Computed density and shear modulus of crystals of space group Pmmm

The following density and shear modulus values were obtained from UPET 0.3.1 calculations with PET-OMat-S. The set comprised 11 crystals of space group Pmmm. The results said nothing about whether all of these crystals could be made. Several were purely hypothetical.

```
crystal      density (g/cm³)  shear modulus (GPa)
Hg2Sn2TeS3             7.072                   19
NiCuIrMo              12.891                   73
V2GePb                 9.106                   41
CaLiAlAs2              2.759                   12
HfTaGa4               10.214                   54
Ti2V2PdSi3             5.800                   62
TaNbMo2               11.431                   59
Ti3NbSi2Ge2            5.752                   41
AlAgPtRh              11.841                   49
Al4NiCu3               5.769                   29
AlIrWMo               13.736                   95
```

As a rule, where the shear modulus was higher, the density was higher too. Ti2V2PdSi3 and AlAgPtRh went against this trend. Ti2V2PdSi3 had the higher shear modulus of the two (62 GPa against 49 GPa), yet its density was lower: 5.800 g/cm³ against 11.841 g/cm³. The tendency also failed for Ti3NbSi2Ge2 compared with Hg2Sn2TeS3. The shear modulus was higher for Ti3NbSi2Ge2, at 41 GPa against 19 GPa for Hg2Sn2TeS3, and yet the density of Ti3NbSi2Ge2, at 5.752 g/cm³, was lower than the 7.072 g/cm³ of Hg2Sn2TeS3. The density ranged from 2.759 g/cm³ for CaLiAlAs2 to 13.736 g/cm³ for AlIrWMo. Averaged over the 3 crystals that contain molybdenum, the density was 12.686 g/cm³. For the rest it was 7.289 g/cm³.